## Outward shift of the neighbours and defect formation energy of point defects in crystals that contain gallium

This table holds 9 point defects in crystals that contain gallium. For each one it gives the outward shift of the neighbours and defect formation energy, as calculated with MACE-MPA-0 in MACE 0.3.16.

\begin{tabular}{lrrrr}
\hline
crystal & crystal structure & defect & mean outward shift of neighbours (Å) & defect formation energy (eV) \\
\hline
Al3GaSb4 & Cm & Sb-on-Al antisite (site 3 of 3), cell of 32 atoms & 0.20 & 1.139 \\
Ga2RhRu & Heusler & Ga-on-Ru antisite, cell of 32 atoms & 0.10 & 1.109 \\
AlGa2AsP2 & Imm2 & As-on-Ga antisite (next to 4 P), cell of 30 atoms & 0.08 & 1.955 \\
Ga2SeS & – & S-on-Se antisite, sheet, cell of 48 atoms & 0.03 & -0.118 \\
Al2Ga2AsP3 & Pmm2 & Ga-on-Al antisite, cell of 32 atoms & 0.01 & 0.365 \\
GaAlSb2 & C2/m & Ga-on-Sb antisite, cell of 32 atoms & -0.12 & 0.037 \\
AlGaIn2O6 & P-6m2 & Al-on-In antisite, cell of 30 atoms & -0.19 & -2.825 \\
LiGa4Ru & P4/mmm & Ga vacancy, cell of 23 atoms & -0.21 & 1.125 \\
GaAlP2 & P-4m2 & P vacancy, cell of 31 atoms & -0.36 & 2.990 \\
\hline
\end{tabular}

Of all crystals here, the P vacancy in GaAlP2 has the highest defect formation energy. Its value is 2.990 eV. The lowest defect formation energy belongs to the Al-on-In antisite in AlGaIn2O6, with −2.825 eV. We see no clear link between the outward shift of the neighbours and the defect formation energy in these data. The mean defect formation energy is 1.770 eV for the 3 crystals that contain phosphorus, and 0.078 eV for the rest.

The defects are neutral. Their energies are for atoms exchanged with the pure elements.